**Crystals of space group P-4m2 that contain nickel: lattice parameter a and shear modulus**

For 10 crystals of space group P-4m2 that contain nickel, the table reports the lattice parameter a and shear modulus, computed at the MACE-MPA-0 level in MACE.

```
crystal      a (Å)  shear modulus (GPa)
Fe2Co3Ni3    3.574                 87.1
Cr3Fe3Ni2N2  3.757                107.7
V6NiSi       4.652                 80.5
Mn2Ni3Ag3    3.861                 43.9
HfFeNi       4.906                 70.1
FeCo2Ni4Pd   3.613                 95.4
Co4Ni3Mo     3.568                113.7
Mn2Ni3Au3    3.846                 52.4
Mn2FeNi4Pd   3.637                 78.3
Mn2Ni3Cu3    3.639                 71.0
```

Of the crystals listed, HfFeNi has the largest lattice parameter a (4.906 Å) and Co4Ni3Mo the smallest (3.568 Å). As a tendency, the shear modulus is lower for crystals whose lattice parameter a is larger.

Cr3Fe3Ni2N2 and Fe2Co3Ni3 run against the tendency: with a lattice parameter a of 3.757 Å against 3.574 Å, Cr3Fe3Ni2N2 has the larger lattice parameter a, whereas its shear modulus, 107.7 GPa against 87.1 GPa, is higher. Along the series Mn2Ni3Cu3 3.639 Å, Mn2Ni3Ag3 3.861 Å, Mn2Ni3Au3 3.846 Å, in which one element is replaced by the next one down its group, the lattice parameter a does not change monotonically. Of the crystals listed, 3 contain cobalt. Their mean lattice parameter a is 3.585 Å, against 4.043 Å for the remainder.